### Table of crystals of space group Pnma that contain silicon with density, mean nearest-neighbour distance and formation energy

Here are 11 crystals of space group Pnma that contain silicon with their density, mean nearest-neighbour distance and formation energy. These values come from MACE-MPA-0 calculations run in MACE 0.3.16. Only the mean atomic mass is not a result of the calculations, since it is just the formula weight divided by the number of atoms.

| crystal | density (g/cm³) | mean nearest-neighbour distance (Å) | mean atomic mass (u) | formation energy (eV/atom) |
|---|---|---|---|---|
| NiSi | 5.966 | 2.2831 | 43.39 | -0.51 |
| CoSi | 6.237 | 2.2862 | 43.51 | -0.52 |
| ScCoSi | 5.020 | 2.4354 | 43.99 | -0.84 |
| VCoSi | 6.336 | 2.3390 | 45.99 | -0.59 |
| MnNiSi | 6.520 | 2.3332 | 47.24 | -0.52 |
| MnCoSi | 6.571 | 2.3367 | 47.32 | -0.48 |
| Co2Si | 7.609 | 2.3083 | 48.65 | -0.46 |
| RhSi | 7.765 | 2.4323 | 65.50 | -0.83 |
| IrSi | 12.701 | 2.4227 | 110.15 | -0.71 |
| TaIrSi | 14.996 | 2.4886 | 133.75 | -0.82 |
| HfPtSi | 13.674 | 2.5641 | 133.89 | -1.11 |

Of all the entries, ScCoSi has the lowest density (5.020 g/cm³), while TaIrSi has the highest (14.996 g/cm³). There is a general tendency for the mean atomic mass to be higher when the density is higher, but it is a tendency, not a strict rule.

NiSi and ScCoSi go against the trend. The density is higher for NiSi (5.966 g/cm³ versus 5.020 g/cm³), but the mean atomic mass of NiSi (43.39 u) is lower than that of ScCoSi (43.99 u). ScCoSi is less dense than NiSi despite having heavier atoms. With a volume per atom of 14.551 Å³ against 12.076 Å³, the extra room explains the difference. Take CoSi 6.237 g/cm³, RhSi 7.765 g/cm³, IrSi 12.701 g/cm³. Only one element changes, moving down the periodic table, and the density goes up at each step.